For this exercise, the formation energy and lattice parameter a of 9 crystals of space group P-3m1 that contain nitrogen were calculated with optB88-vdW, using CP2K, and collected in the table below.

```
crystal  formation energy (eV/atom)  a (Å)
ZrTa2N3                       -1.48  3.160
Zr2MoN3                       -1.42  3.236
ZrTi2N3                       -1.97  3.099
TiTaN2                        -1.50  2.935
HfTaN2                        -1.45  3.004
Zr2HfN3                       -2.02  3.236
TiNb2N3                       -1.50  3.063
Hf2CN4                        -1.43  3.508
ZrTaN2                        -1.44  3.028
```

At one end of the range stood Hf2CN4, with a lattice parameter a of 3.508 Å, the largest lattice parameter a in the table. At the other end stood TiTaN2, with 2.935 Å. Comparing the columns for formation energy and lattice parameter a revealed no clear tendency in either direction.